Point defects in crystals that contain oxygen: computed distance to the site's neighbours and change in volume per atom

This table holds 10 point defects in crystals that contain oxygen. Its columns give the distance to the site's neighbours and change in volume per atom. All values came from WC calculations in GPAW.

| crystal | crystal structure | defect | mean distance to neighbours (Å) | change in volume (%) |
|---|---|---|---|---|
| TiSi2O6 | C222 | 16.7% F | 1.773 | 0.47 |
| WO3 | ReO3 type | 16.7% N | 1.942 | 2.12 |
| WO2 | rutile | 25% N | 1.973 | 1.02 |
| HfO2 | P4_2/nmc | 25% W | 2.037 | -2.67 |
| In2CdO4 | spinel | 25% Ga | 2.052 | -4.31 |
| ZnCdO2 | P3m1 | 25% N, −2.4% biaxial strain in the (0001) plane | 2.108 | 0.87 |
| ZnO | zinc blende | 12.5% Pb | 2.241 | 7.93 |
| CdO | rock salt | 25% In | 2.363 | 2.39 |
| TaWO4 | Cmmm | 12.5% Br | 2.598 | 16.81 |
| HfSiO4 | Cmmm | 25% Cl | 2.648 | 26.03 |

Of all the crystals, HfSiO4 with 25% Cl reached the largest distance to the site's neighbours: 2.648 Å. TiSi2O6 with 16.7% F had the smallest distance to the site's neighbours: 1.773 Å. Change in volume per atom and distance to the site's neighbours tended to rise together. A larger change in volume per atom usually came with a larger distance to the site's neighbours. The tendency failed for WO3 with 16.7% N and In2CdO4 with 25% Ga. WO3 with 16.7% N had a larger change in volume per atom (2.12 % against -4.31 %). But its distance to the site's neighbours of 1.942 Å was smaller than the 2.052 Å of In2CdO4 with 25% Ga.